The table holds 7 crystals that contain selenium. It lists their minimum direct gap, effective hole mass and effective electron mass. SIESTA was used to compute these with PBEsol+D3. A separate relaxation with r2SCAN gave the crystal structures. The column for mean atomic mass needs no calculation. It follows directly from the formula.

| crystal | mean atomic mass (u) | minimum direct gap (eV) | hole mass (mₑ) | electron mass (mₑ) |
|---|---|---|---|---|
| Zn2SeS (P3m1) | 60 | 1.7 | 0.34 | 0.140 |
| Zn2SeS (R3m) | 60 | 1.6 | 0.29 | 0.132 |
| AlGaAg2Se4 (I-4) | 79 | 0.9 | 0.28 | 0.104 |
| Zn3Hg2SeS4 (R3m) | 80 | 0.4 | 0.22 | 0.077 |
| Cd6TeSe3S2 (Pm) | 92 | 0.4 | 0.19 | 0.064 |
| Zn3CdHgSe5 (Imm2) | 90 | 0.6 | 0.15 | 0.056 |
| Cd5Te4Se (I-4m2) | 115 | 0.6 | 0.14 | 0.051 |

Sorting by effective hole mass gives exactly the same order as sorting by effective electron mass. There is no exception. Zn2SeS (P3m1) has the largest effective electron mass in the table, at 0.140 mₑ. Cd5Te4Se has the smallest, at 0.051 mₑ. The mean effective electron mass is 0.057 mₑ for the 3 crystals that contain cadmium. It is 0.113 mₑ for the others.